**Table of band gaps: crystals of three elements**

I used Quantum ESPRESSO with PBEsol to calculate the band gaps of the 7 crystals of three elements in this table. Before these calculations I had relaxed all crystal structures with r2SCAN+rVV10. I did not calculate the mean atomic mass. It is fixed by the formula of each crystal.

```json
[
  {"crystal": "GeSnO3", "structure": "R-3", "band gap (eV)": 2.649, "mean atomic mass (u)": 48},
  {"crystal": "ReMo3Se8", "structure": "Imm2", "band gap (eV)": 0.000, "mean atomic mass (u)": 92},
  {"crystal": "MoTeSe", "structure": "Cm", "band gap (eV)": 0.711, "mean atomic mass (u)": 101},
  {"crystal": "WMo3Se8", "structure": "Imm2", "band gap (eV)": 0.882, "mean atomic mass (u)": 92},
  {"crystal": "Ge2Sb2Te5", "structure": "P-3m1", "band gap (eV)": 0.322, "mean atomic mass (u)": 114},
  {"crystal": "GaBN2", "structure": "P-62m", "band gap (eV)": 2.234, "mean atomic mass (u)": 27},
  {"crystal": "AlBN2", "structure": "P-62m", "band gap (eV)": 2.587, "mean atomic mass (u)": 16}
]
```

As a rule in this table, a larger band gap goes together with a lower mean atomic mass. I note MoTeSe against ReMo3Se8 as an exception: the band gap is 0.711 eV vs. 0.000 eV, so the band gap of MoTeSe is larger, while its mean atomic mass, 101 u, is higher than the 92 u I get for ReMo3Se8. Taking only the 3 crystals that contain selenium, I get a mean band gap of 0.531 eV, against 1.948 eV for all other entries. Band gaps from PBEsol are usually smaller than measured ones.